**A table of longitudinal speed of sound, bulk modulus and Debye temperature for crystals of space group Amm2**

For each of 7 crystals of space group Amm2, the table shows the longitudinal speed of sound, bulk modulus and Debye temperature. These are calculated values (PET-OMat-S, UPET).

```
crystal,longitudinal speed of sound (km/s),bulk modulus (GPa),elastic Debye temperature (K)
RbKBaSr5,2.319,7.7,106.8
Pd2Pt4Ge3,3.882,169.8,204.4
Zr2NiPt,4.558,150.3,264.7
Pd2Pt3RuSi3,4.763,193.9,313.1
TaNb4W2Mo3,5.114,216.4,314.5
Ta2Co4Si3Ge,5.634,197.7,408.6
TaWMo2P4,6.395,208.1,505.4
```

There is a clear tendency here. Where the longitudinal speed of sound is higher, the bulk modulus is usually higher too. Zr2NiPt and Pd2Pt4Ge3 run the other way. The longitudinal speed of sound of Zr2NiPt, at 4.558 km/s, is higher than the 3.882 km/s of Pd2Pt4Ge3, yet the bulk modulus of Zr2NiPt is lower, at 150.3 GPa against 169.8 GPa. Averaged over the 3 crystals that contain tantalum, the bulk modulus is 207.4 GPa. For the others it is 130.4 GPa.